I calculated the density and volume per atom of 9 crystals of space group P6_3/mmc with PET-MAD-S 1.6, using UPET, and the values are collected below. The mean atomic mass is not a calculated result but follows from the formula.

| crystal | density (g/cm³) | mean atomic mass (u) | volume per atom (Å³) |
|---|---|---|---|
| InC | 6.580 | 63.4 | 16.0 |
| ZrAs | 6.709 | 83.1 | 20.6 |
| Ti3SiC2 | 4.484 | 32.6 | 12.1 |
| BaRuO3 | 7.079 | 57.3 | 13.4 |
| Sc2GaN3 | 4.428 | 33.6 | 12.6 |
| Y2In | 5.742 | 97.5 | 28.2 |
| HgTe | 7.661 | 164.1 | 35.6 |
| Rh5B4 | 9.564 | 62.0 | 10.8 |
| Pt2Ge | 16.767 | 154.3 | 15.3 |

At the top of the range in volume per atom is HgTe with 35.6 Å³, at the bottom Rh5B4 with 10.8 Å³. In general, where the mean atomic mass is higher, the volume per atom tends to be larger too. This does not hold for Rh5B4 and Sc2GaN3. With 62.0 u against 33.6 u, Rh5B4 has the higher mean atomic mass, yet its volume per atom is smaller: 10.8 Å³ against 12.6 Å³.